## Films with (11-20) faces that contain tin: mean nearest-neighbour distance, surface energy and band gap

The table below gathers 14 films with (11-20) faces that contain tin and gives their mean nearest-neighbour distance, surface energy and band gap, all calculated with PBE in GPAW.

| crystal | crystal structure | film | mean nearest-neighbour distance (Å) | surface energy (J/m²) | band gap (eV) |
|---|---|---|---|---|---|
| Li2MgGe2Sn(11-20) | R3m | 9.0 Å | 2.70 | 0.5 | 0.000 |
| IrSn(11-20) | NiAs type | 4.0 Å | 2.59 | 1.4 | 0.000 |
| CdCu2Sn(11-20) | P-6m2 | 6.3 Å | 2.58 | 0.7 | 0.000 |
| ZnSnN2(11-20) | P-6m2 | 7.4 Å | 2.07 | 0.9 | 0.000 |
| GeSnC2(11-20) | R3m | 5.1 Å | 1.75 | 0.7 | 0.000 |
| SnPbTe3(11-20) | R3m | 6.5 Å | 2.88 | 0.2 | 0.331 |
| SiSn2C(11-20) | P3m1 | 7.8 Å | 2.27 | 0.5 | 0.456 |
| GeSn2C(11-20) | R3m | 4.0 Å | 2.24 | 0.4 | 0.498 |
| GeSnTeSe(11-20) | R3m | 6.3 Å | 2.66 | 0.3 | 0.537 |
| SnPbTe2(11-20) | R-3m | 9.2 Å | 3.01 | 0.2 | 0.739 |
| Ge2SnTeSe2(11-20) | P3m1 | 4.1 Å | 2.67 | 0.2 | 1.016 |
| SnPbSeS(11-20) | R3m | 8.5 Å | 2.72 | 0.2 | 1.049 |
| ZnSnAsP(11-20) | R3m | 4.1 Å | 2.44 | 0.4 | 1.136 |
| SnPbSe2(11-20) | R-3m | 4.3 Å | 2.79 | 0.1 | 1.275 |

The mean nearest-neighbour distance and the surface energy tend to pull in opposite directions: where the mean nearest-neighbour distance is larger, the surface energy is usually lower. The trend does not always hold. IrSn(11-20) has a larger mean nearest-neighbour distance than GeSn2C(11-20) (2.59 Å against 2.24 Å), yet its surface energy is higher: 1.4 J/m² compared with 0.4 J/m². With a mean nearest-neighbour distance of 2.59 Å for IrSn(11-20) and 2.58 Å for CdCu2Sn(11-20), the two crystals are nearly matched, but their surface energy is not, at 1.4 J/m² and 0.7 J/m².